# Crystals that contain selenium and their calculated densities of states at the Fermi level

PBE calculations with GPAW 26.7.0 were performed for 7 crystals that contain selenium, and the resulting densities of states at the Fermi level are given in the table. The mean atomic mass is not a calculated result but follows directly from the chemical formula.

```
crystal,mean atomic mass (u),DOS at the Fermi level (states/eV per atom)
VWSe4 (Cmmm),92,0.915
AuSbSe2 (C2/m),119,0.248
In2CdSe4 (I-4m2),94,0.341
GaGeBiSe4 (I-4m2),95,0.285
MgCuSe2 (P3m1),61,0.601
MoSe3 (ReO3 type),83,0.850
Ni4Te3Se (P-6m2),87,0.526
```

Among the crystals listed, VWSe4 exhibits the highest density of states at the Fermi level, at 0.915 states/eV per atom, while AuSbSe2 exhibits the lowest, at 0.248 states/eV per atom. A broad inverse correlation between mean atomic mass and density of states at the Fermi level is observed, with a higher mean atomic mass mostly going together with a lower density of states at the Fermi level. An exception is provided by VWSe4 and MgCuSe2: VWSe4 has the higher mean atomic mass (92 u against 61 u), yet its density of states at the Fermi level is higher (0.915 states/eV per atom against 0.601 states/eV per atom).